# Crystals that contain platinum: calculated electron mean free path at 300 K, basal-plane product of resistivity and mean free path, density and phonon-limited resistivity at 300 K

This table collects our PBEsol results for the electron mean free path at 300 K, basal-plane product of resistivity and mean free path, density and phonon-limited resistivity at 300 K of 9 crystals that contain platinum. We run all calculations in the unnamed plane-wave code.

<table>
<tr><th>crystal</th><th>structure</th><th>electron mean free path at 300 K (nm)</th><th>basal-plane product of resistivity and mean free path (×10⁻¹⁶ Ω m²)</th><th>density (g/cm³)</th><th>resistivity from phonons at 300 K (μΩ cm)</th></tr>
<tr><td>PtRh</td><td>P4/nmm</td><td>7</td><td>3.921</td><td>17.3</td><td>8</td></tr>
<tr><td>Pt3Ru</td><td>P4/mmm</td><td>6</td><td>4.578</td><td>19.5</td><td>10</td></tr>
<tr><td>CuPt2</td><td>CdI2 type</td><td>11</td><td>4.942</td><td>18.0</td><td>6</td></tr>
<tr><td>AgPt3</td><td>I4/mmm</td><td>6</td><td>6.569</td><td>18.8</td><td>18</td></tr>
<tr><td>Cu2Pt</td><td>CdI2 type</td><td>31</td><td>7.214</td><td>13.9</td><td>3</td></tr>
<tr><td>PtRu2</td><td>P-62m</td><td>3</td><td>7.277</td><td>15.8</td><td>23</td></tr>
<tr><td>Al3NiPtRh</td><td>P4mm</td><td>16</td><td>11.654</td><td>9.3</td><td>13</td></tr>
<tr><td>AlPt</td><td>R-3m</td><td>23</td><td>13.556</td><td>12.6</td><td>5</td></tr>
<tr><td>Al3Pt2</td><td>P-3m1</td><td>29</td><td>14.344</td><td>9.9</td><td>6</td></tr>
</table>

Of all entries, Al3Pt2 shows the largest basal-plane product of resistivity and mean free path (14.344 ×10⁻¹⁶ Ω m²) and PtRh the smallest basal-plane product of resistivity and mean free path (3.921 ×10⁻¹⁶ Ω m²). Sorting the rows by density shows that the basal-plane product of resistivity and mean free path mostly drops along the way, so a higher density tends to mean a smaller basal-plane product of resistivity and mean free path. The tendency does not hold for AgPt3 and PtRh. Although AgPt3 has the higher density of the two, 18.8 g/cm³ against 17.3 g/cm³, its basal-plane product of resistivity and mean free path of 6.569 ×10⁻¹⁶ Ω m² is larger than the 3.921 ×10⁻¹⁶ Ω m² of PtRh.